### Table of maximum shift of a host atom, defect formation energy and gap between filled and empty levels: point defects in crystals that contain oxygen

This table holds the maximum shift of a host atom, defect formation energy and gap between filled and empty levels of 14 point defects in crystals that contain oxygen, calculated with PBEsol in VASP 6.6.1.

| crystal | crystal structure | defect | max. shift of a host atom (Å) | defect formation energy (eV) | gap between filled and empty levels (eV) |
|---|---|---|---|---|---|
| SrTiO3 | cubic perovskite | O vacancy, cell of 39 atoms | 0.11 | 5.39 | 0.0 |
| GeSnO4 | Cmmm | Sn vacancy, cell of 23 atoms | 0.16 | 11.09 | 0.0 |
| KReO4 | I4_1/a | H interstitial, cell of 25 atoms | 0.39 | 0.91 | 0.6 |
| YScSi2O7 | C2 | Si vacancy, cell of 32 atoms | 0.91 | 13.16 | 0.2 |
| AlCuO2 | P6_3/mmc | O vacancy, cell of 31 atoms | 0.35 | 5.81 | 1.8 |
| Ta3NbO10 | Pm | Nb-on-Ta antisite (site 3 of 3), cell of 28 atoms | 0.03 | 0.55 | 1.7 |
| BiSbO4 | Cmmm | O vacancy (2-fold site), cell of 23 atoms | 0.45 | 2.61 | 1.4 |
| Sc4ZrHfO10 | Amm2 | Hf interstitial, cell of 33 atoms | 0.83 | 2.60 | 0.0 |
| Ga2CdSnO6 | P-3m1 | Sn-on-Ga antisite, cell of 30 atoms | 0.20 | 1.30 | 0.0 |
| SrBi2O6 | P-31m | Bi interstitial, cell of 28 atoms | 2.05 | -0.58 | 0.0 |
| MgZnO2 | Cm | O vacancy (site 5 of 6), cell of 23 atoms | 0.22 | 4.37 | 1.9 |
| Ta2O5 | C2/c | O vacancy (site 2 of 3), cell of 27 atoms | 0.14 | 2.34 | 0.0 |
| La2O3 | Ia-3 | La vacancy (site 1 of 2), cell of 39 atoms | 0.51 | 13.09 | 0.0 |
| MgAlInO4 | Imma | Al vacancy, cell of 27 atoms | 0.36 | 11.33 | 0.0 |

There is no clear tendency linking defect formation energy and maximum shift of a host atom among these entries. The maximum shift of a host atom ranges from 0.03 Å for the Nb-on-Ta antisite in Ta3NbO10 to 2.05 Å for the Bi interstitial in SrBi2O6. Defect energies are for neutral defects, with atoms exchanged with the pure elements.